**Fermi velocity and density of states near the Fermi level across crystals of three elements**

For 17 crystals of three elements, the Fermi velocity and density of states near the Fermi level were calculated with PBE. The calculations were run in SIESTA, and the results are collected in the table below. Structural relaxation preceded these calculations and was done with PBEsol. The mean atomic mass is determined by the formula and does not depend on the calculations.

```
crystal,mean Fermi velocity (×10⁵ m/s),mean atomic mass (u),DOS within 0.2 eV of the Fermi level (states/eV per atom)
GaCuPt (half-Heusler),9.25,109.45,0.4
LiPd2Bi (Heusler),7.06,107.19,0.4
ZrTiN2 (R-3m),6.98,41.78,0.4
ZnPtAs2 (R3m),6.05,102.58,0.5
Ni2AsP (P-6m2),5.57,55.82,0.5
WMoN2 (Pmm2),5.55,76.95,0.5
WMoC2 (Pmm2),5.05,75.95,0.2
MgScGe2 (Amm2),4.35,53.63,0.5
Ca2GaAg (Amm2),4.08,64.44,0.8
NbMoAs2 (Pmm2),4.00,84.67,0.4
ZnRuP2 (R3m),3.85,57.10,0.7
NbGe2Sn (Pmm2),3.69,89.22,0.4
TaNbP2 (P-6m2),3.62,83.95,0.2
NiPtRu2 (Cm),3.48,113.98,1.1
InAuSe2 (R3m),3.35,117.43,0.2
Co2PtIr (I-4m2),2.67,126.29,1.5
Ti2MnCo (P4/mmm),2.55,52.40,0.5
```

The Fermi velocity ranges from 2.55 ×10⁵ m/s for Ti2MnCo to 9.25 ×10⁵ m/s for GaCuPt. No clear trend connects the density of states near the Fermi level with the Fermi velocity here.